The table lists the formation energy and lattice parameter c of 10 crystals of space group P2_1. All values were calculated with PBEsol in CP2K 2026.2.

| crystal | formation energy (eV/atom) | c (Å) |
|---|---|---|
| CoNiSi2 | −0.567 | 4.4326 |
| NiRuSi2 | −0.637 | 4.5734 |
| CoReSi2 | −0.425 | 4.6594 |
| Ni2SiGe | −0.278 | 4.6848 |
| Al2NiRu | −0.513 | 4.7247 |
| NiRuGe2 | −0.253 | 4.7868 |
| TiNbNO3 | −2.481 | 5.1132 |
| ZrNbNO3 | −2.671 | 5.2816 |
| YNbO4 | −3.175 | 5.3416 |
| CoPtSiGe | −0.288 | 5.5453 |

At the top of the range in formation energy stands NiRuGe2, with −0.253 eV/atom. At the bottom stands YNbO4, with −3.175 eV/atom. The lattice parameter c does not follow the formation energy in any clear way in this table. The mean formation energy is −2.776 eV/atom for the 3 crystals that contain niobium. It is −0.423 eV/atom for the remaining crystals.